### Tabulated maximum shift of a host atom and density of states near the Fermi level for point defects in crystals that contain titanium

In the table that follows, 9 point defects in crystals that contain titanium are listed together with their maximum shift of a host atom and density of states near the Fermi level, as calculated with PBEsol in Quantum ESPRESSO.

| crystal | crystal structure | defect | max. shift of a host atom (Å) | DOS within 0.4 eV of the Fermi level (states/eV per atom) |
|---|---|---|---|---|
| Ti3CN2 | P-3m1 | Ti vacancy (site 1 of 3), cell of 47 atoms | 0.07 | 0.30 |
| TiCoSi | P-62m | Si vacancy (next to 3 Co and 6 Ti), cell of 26 atoms | 0.23 | 0.67 |
| Ti2CN | R-3m | N vacancy, cell of 27 atoms | 0.08 | 0.29 |
| Ti5Ge3 | P6_3/mcm | Ge interstitial, cell of 33 atoms | 0.16 | 0.67 |
| TiMoN2 | P-3m1 | Mo-on-Ti antisite, cell of 36 atoms | 0.03 | 0.31 |
| TiNb7N8 | Pmm2 | N vacancy (site 1 of 4), cell of 31 atoms | 0.05 | 0.31 |
| Ti5Si3 | P6_3/mcm | Ti-on-Si antisite, cell of 32 atoms | 0.19 | 0.80 |
| ZrTiCN | R3m | Ti-on-Zr antisite, cell of 28 atoms | 0.07 | 0.30 |
| ZrTiN2 | R-3m | Zr vacancy, cell of 31 atoms | 0.09 | 0.33 |

In general, a larger maximum shift of a host atom is accompanied by a higher density of states near the Fermi level, although the relation is not strict. The tendency does not hold for the N vacancy in Ti2CN and the Mo-on-Ti antisite in TiMoN2. Here the N vacancy in Ti2CN has the larger maximum shift of a host atom (0.08 Å, against 0.03 Å for the Mo-on-Ti antisite in TiMoN2), but its density of states near the Fermi level, 0.29 states/eV per atom, is lower than the 0.31 states/eV per atom found for the Mo-on-Ti antisite in TiMoN2. At one end of the range lies the Si vacancy in TiCoSi, with a maximum shift of a host atom of 0.23 Å, and at the other end lies the Mo-on-Ti antisite in TiMoN2, with a maximum shift of a host atom of 0.03 Å. The mean maximum shift of a host atom is 0.07 Å among the 6 crystals that contain nitrogen and 0.19 Å among the remaining ones.